We calculated the band gap, mean nearest-neighbour distance and density of 6 crystals that contain indium with PBEsol. The runs were done in SIESTA. The table shows the results. Note on the mean atomic mass: it is taken from the formula. It was not calculated.

```
crystal           band gap (eV)  mean nearest-neighbour distance (Å)  density (g/cm³)  mean atomic mass (u)
Al2InN3 (Cmc2_1)           2.33                                1.942              4.9                    35
AlInCO (P6_3mc)            0.26                                1.988              5.7                    42
AlInP2 (Pmc2_1)            1.41                                2.421              3.7                    51
Y2GaInN4 (I-4m2)           1.44                                2.191              6.7                    52
In2Cu (P4/mmm)             0.00                                2.739              7.7                    98
In7Au4Pd (P-43m)           0.00                                2.801             10.3                   142
```

Crystals with a larger mean nearest-neighbour distance mostly have a smaller band gap. One exception is AlInP2. It has a larger mean nearest-neighbour distance than AlInCO (2.421 Å against 1.988 Å), but a larger band gap (1.41 eV against 0.26 eV). Split the table into the 3 crystals that contain aluminium and the rest. The mean band gap is 1.33 eV for the first group and 0.48 eV for the second.